Using Quantum ESPRESSO at the r2SCAN level, we obtain the band gaps for 7 crystals of two elements. The table below summarizes them. The crystal structures used here come from an earlier relaxation with PBE. The formula of each crystal fixes its mean atomic mass, so this column is not a computed result.

\begin{tabular}{lrrr}
\hline
crystal & structure & band gap (eV) & mean atomic mass (u) \\
\hline
Ta5W3 & Im-3m & 0.0 & 182.03 \\
CuIr & P4/mmm & 0.0 & 127.88 \\
TiMo & Cmmm & 0.0 & 71.91 \\
MoSi2 & P6\_222 & 0.2 & 50.71 \\
CuCl & zinc blende & 1.0 & 49.50 \\
ScN & zinc blende & 2.9 & 29.48 \\
SiC2 & P3m1 & 1.6 & 17.37 \\
\hline
\end{tabular}

A larger band gap tends to go with a lower mean atomic mass in this table. ScN and SiC2 depart from the trend. With a band gap of 2.9 eV, ScN exceeds SiC2 (1.6 eV), yet the mean atomic mass of ScN, 29.48 u, is higher than that of SiC2, 17.37 u.